The table below lists the ionisation energy, band gap and electron affinity of 8 films with (110) faces that contain oxygen, as calculated with HSE06@PBE in GPAW. The calculations were performed on structures previously relaxed with PBE.

<table>
<tr><th>crystal</th><th>crystal structure</th><th>film</th><th>ionisation energy (eV)</th><th>band gap (eV)</th><th>electron affinity (eV)</th></tr>
<tr><td>CaO(110)</td><td>rock salt</td><td>8.6 Å</td><td>4.79</td><td>3.4</td><td>1.363</td></tr>
<tr><td>Cs2HgO2(110)</td><td>I4/mmm</td><td>12.8 Å</td><td>4.84</td><td>3.5</td><td>1.302</td></tr>
<tr><td>SnPbO2(110)</td><td>Imma</td><td>5.9 Å</td><td>4.99</td><td>1.9</td><td>3.114</td></tr>
<tr><td>Li2O(110)</td><td>antifluorite</td><td>8.2 Å</td><td>6.13</td><td>4.8</td><td>1.344</td></tr>
<tr><td>LaOF(110)</td><td>half-Heusler</td><td>4.1 Å</td><td>6.47</td><td>5.5</td><td>0.934</td></tr>
<tr><td>CaSO4(110)</td><td>F-43m</td><td>9.1 Å</td><td>7.98</td><td>5.8</td><td>2.224</td></tr>
<tr><td>Al2O3(110)</td><td>C2/m</td><td>5.7 Å</td><td>8.50</td><td>5.7</td><td>2.844</td></tr>
<tr><td>SiO2(110)</td><td>I-4</td><td>6.3 Å</td><td>9.54</td><td>5.3</td><td>4.274</td></tr>
</table>

A tendency can be seen in the table: where the ionisation energy is higher, the band gap is usually larger too. Exceptions do occur. For SiO2(110), an ionisation energy of 9.54 eV is found together with a band gap of 5.3 eV, and for CaSO4(110), an ionisation energy of 7.98 eV together with a band gap of 5.8 eV. Thus SiO2(110) has the higher ionisation energy, but its band gap is smaller. The largest band gap in the table is found for CaSO4(110), at 5.8 eV, and the smallest band gap for SnPbO2(110), at 1.9 eV.